Crystals that contain nitrogen and their maximum zone-centre phonon frequency without LO shift and mean nearest-neighbour distance

The following table collects calculated values of the maximum zone-centre phonon frequency without LO shift and mean nearest-neighbour distance for 8 crystals that contain nitrogen. Each value was obtained with PBEsol+D3(BJ), as implemented in SIESTA 5.4.2.

| crystal | max. phonon at Γ, no LO shift (cm⁻¹) | mean nearest-neighbour distance (Å) |
|---|---|---|
| MgGeN2 (R3m) | 821.0 | 1.882 |
| Al2GaN3 (I-4m2) | 780.1 | 1.897 |
| Al2InN3 (I-4m2) | 718.3 | 1.941 |
| Al3P2N (P3m1) | 672.7 | 2.127 |
| MgSnN2 (P3m1) | 659.3 | 2.050 |
| GaN (zinc blende) | 554.7 | 1.944 |
| AlGaPN (R3m) | 544.5 | 2.058 |
| In3AsPN (Imm2) | 415.7 | 2.393 |

The maximum zone-centre phonon frequency without LO shift and the mean nearest-neighbour distance tend to move in opposite directions. The tendency does not hold for Al3P2N and GaN. Of the two, Al3P2N has the higher maximum zone-centre phonon frequency without LO shift, at 672.7 cm⁻¹ compared with 554.7 cm⁻¹. Its mean nearest-neighbour distance, however, is larger: 2.127 Å compared with 1.944 Å. The mean nearest-neighbour distance ranges from 1.882 Å for MgGeN2 to 2.393 Å for In3AsPN.